# A table of formation energy and mean nearest-neighbour distance for crystals of space group P-6m2

Each row of the table below is one of 10 crystals of space group P-6m2. The columns give the formation energy and mean nearest-neighbour distance, which we calculated with AM05 in SIESTA.

```
crystal    formation energy (eV/atom)  mean nearest-neighbour distance (Å)
K6SeC                            0.23                                3.145
ZrW9                             0.53                                2.772
Na6SeC                           0.15                                2.683
Cu2TeSe                          0.06                                2.606
InCu2Sb                          0.07                                2.591
Pd3Si2                          -0.43                                2.488
Ni3Si2                          -0.54                                2.275
NbW2CN2                         -0.79                                2.183
MgCuO2                          -1.54                                2.016
ScAlIn2O6                       -2.46                                2.011
```

- Next we compared the mean nearest-neighbour distance with the formation energy. Crystals with a larger mean nearest-neighbour distance mostly had a higher formation energy as well, though not in every case.
- The trend did not hold for every pair. K6SeC had the larger mean nearest-neighbour distance (3.145 Å against 2.772 Å), yet its formation energy (0.23 eV/atom) was lower than that of ZrW9 (0.53 eV/atom).
- The largest mean nearest-neighbour distance in the table belonged to K6SeC, with 3.145 Å, and the smallest to ScAlIn2O6, with 2.011 Å.